The following table contains the band gap and transverse speed of sound of 9 crystals that contain hydrogen. All values are calculated, using PBEsol in GPAW.

| crystal | structure | band gap (eV) | transverse speed of sound (km/s) |
|---|---|---|---|
| MgH2 | rutile | 3.5 | 4.7 |
| TiCrH | Amm2 | 0.0 | 3.6 |
| KNa3H4 | Pm-3m | 2.8 | 3.4 |
| SrCaH4 | Pmc2_1 | 2.8 | 3.2 |
| Li2NiH4 | I4/mmm | 0.4 | 2.8 |
| TiH2 | I4/mmm | 0.0 | 2.6 |
| ZrH2 | I4/mmm | 0.0 | 2.4 |
| Cs2CdPbH6 | Fm-3m | 0.0 | 1.9 |
| HfH2 | I4/mmm | 0.0 | 1.7 |

MgH2 shows the highest transverse speed of sound, 4.7 km/s, whereas HfH2 shows the lowest, 1.7 km/s. There is a general tendency for the transverse speed of sound to be higher in crystals whose band gap is larger.

The tendency does not hold for Li2NiH4 and TiCrH. Although the band gap of Li2NiH4 is larger (0.4 eV, compared with 0.0 eV), its transverse speed of sound of 2.8 km/s is lower than the 3.6 km/s of TiCrH. The transverse speed of sound decreases monotonically in the series TiH2 2.6 km/s, ZrH2 2.4 km/s, HfH2 1.7 km/s, in which one element descends through its group.